Calculated mean nearest-neighbour distance and band gap of films with (100) faces that contain oxygen

We begin with a table of 17 films with (100) faces that contain oxygen, giving the mean nearest-neighbour distance and band gap of each as calculated with PBEsol in the unnamed program.

| crystal | crystal structure | film | mean nearest-neighbour distance (Å) | band gap (eV) |
|---|---|---|---|---|
| SiGeN2O(100) | P2_1 | 14.4 Å | 1.6876 | 3.01 |
| SiGeO4(100) | Pmn2_1 | 7.0 Å | 1.7619 | 1.13 |
| WSiO4(100) | Cmmm | 9.5 Å | 1.8206 | 0.00 |
| TaCrO4(100) | Pmn2_1 | 9.1 Å | 1.8366 | 0.28 |
| ZrGeO4(100) | C2/m | 11.2 Å | 1.8595 | 3.41 |
| GaCuO2(100) | Pna2_1 | 13.3 Å | 1.8620 | 0.20 |
| Sr2SO3(100) | – | 10 Å, S at the surface | 1.9042 | 1.82 |
| TiO(100) | C2/m | 9.7 Å | 1.9488 | 0.00 |
| Hf2Ti2SeO7(100) | – | 12 Å, Se at the surface | 1.9543 | 1.32 |
| BaSrCu2O3(100) | – | 13 Å, Sr at the surface | 1.9589 | 1.54 |
| Mg4NiO5(100) | C2/m | 12.8 Å | 2.0117 | 0.00 |
| Sr2TaGaO6(100) | I4/m | 11.1 Å | 2.0293 | 3.30 |
| Mg5Zn2O7(100) | C2/m | 9.4 Å | 2.0393 | 2.04 |
| ZrHfO4(100) | Pmmn | 5.4 Å | 2.0621 | 2.56 |
| Y2O3(100) | C2/m | 18.2 Å | 2.2135 | 3.68 |
| CuBiTeO(100) | P4/nmm | 10.0 Å | 2.3626 | 0.00 |
| LaInO(100) | P4/nmm | 10.1 Å | 2.5003 | 0.00 |

Knowing the mean nearest-neighbour distance of a crystal in this table tells us little about its band gap. A near match in mean nearest-neighbour distance between ZrGeO4(100) and GaCuO2(100) (1.8595 Å against 1.8620 Å) does not carry over to the band gap, which is 3.41 eV for ZrGeO4(100) and 0.20 eV for GaCuO2(100).